Crystals of space group P4_2/mnm that contain oxygen compared by refractive index at 193 nm, extinction coefficient at 589 nm, density and reflectance at 589 nm

The table below lists the refractive index at 193 nm, extinction coefficient at 589 nm, density and reflectance at 589 nm of 6 crystals of space group P4_2/mnm that contain oxygen. I calculated all values with PBEsol in VASP.

```
crystal,refractive index at 193 nm,extinction coefficient at 589 nm,density (g/cm³),reflectance at 589 nm (%)
KO,1.68,0.1,2.2,7.69
LiO,2.12,0.0,2.0,6.64
NaO,1.71,0.0,2.1,6.69
Ta2ZnO6,1.61,0.0,8.4,19.54
Ta2PdO6,1.95,0.7,8.8,20.43
BeO,1.95,0.0,2.9,7.51
```

The highest density in the table belongs to Ta2PdO6, at 8.8 g/cm³, and the lowest to LiO, at 2.0 g/cm³. The reflectance at 589 nm and the density largely move in step: the higher the one, the higher the other, as a rule. The rule does not hold for KO compared with BeO. Its reflectance at 589 nm is higher (7.69 % versus 7.51 %), but its density is lower (2.2 g/cm³ versus 2.9 g/cm³). Here only one element changes, going down a group, and the density climbs at each step: LiO 2.0 g/cm³, NaO 2.1 g/cm³, KO 2.2 g/cm³.